The band gap and effective hole mass of crystals of four elements, calculated

Calculated values of band gap and effective hole mass follow for 9 crystals of four elements. Method: LDA. Program: VASP 6.6.1. Geometries come from an earlier relaxation with PBE+D3(BJ).

```
crystal	band gap (eV)	hole mass (mₑ)
SbI3Cl3F5 (P1)	1.279	4.5
Ca2CdSnCl8 (P4mm)	1.699	3.0
Sb4Se3SI4 (Pm)	1.190	1.0
Bi2PICl2 (Pmn2_1)	0.855	0.9
WMoSe2S2 (P-6m2)	0.751	0.8
W3MoSe2S6 (Cm)	0.800	0.7
W3MoS6O2 (Cm)	0.756	0.7
ZrHfSn2S8 (Pm)	0.707	0.6
ZnPbTeSe (R3m)	0.467	0.4
```

On the whole, the band gap is larger where the effective hole mass is larger. One exception: WMoSe2S2 has a larger effective hole mass than W3MoSe2S6, 0.8 mₑ against 0.7 mₑ, but a smaller band gap, 0.751 eV against 0.800 eV.

Calculations of this kind do not show whether all of these crystals can be made. Some exist only on paper.